Mean nearest-neighbour distance and band gap of sheets that contain silver

This table holds the mean nearest-neighbour distance and band gap of 8 sheets that contain silver. The numbers come from PBE calculations run in GPAW 26.7.0.

| crystal | mean nearest-neighbour distance (Å) | band gap (eV) |
|---|---|---|
| Ga2Ag2Te2SeS | 2.5702 | 0.000 |
| GaAgSeS | 2.4729 | 0.000 |
| GaAgTeSe | 2.5752 | 0.000 |
| AgBiP2Te6 | 2.5517 | 0.677 |
| GaAgBr4 | 2.6136 | 1.414 |
| AgBiP2Se6 | 2.3496 | 1.422 |
| CuAgI2 | 2.7191 | 1.705 |
| AgPb4ClO4 | 2.3085 | 2.865 |

Plot mean nearest-neighbour distance against band gap for these crystals. The points show no clear pattern. Group the crystals by whether they contain gallium. The 4 that do have a mean band gap of 0.353 eV. Those that do not have a mean of 1.667 eV.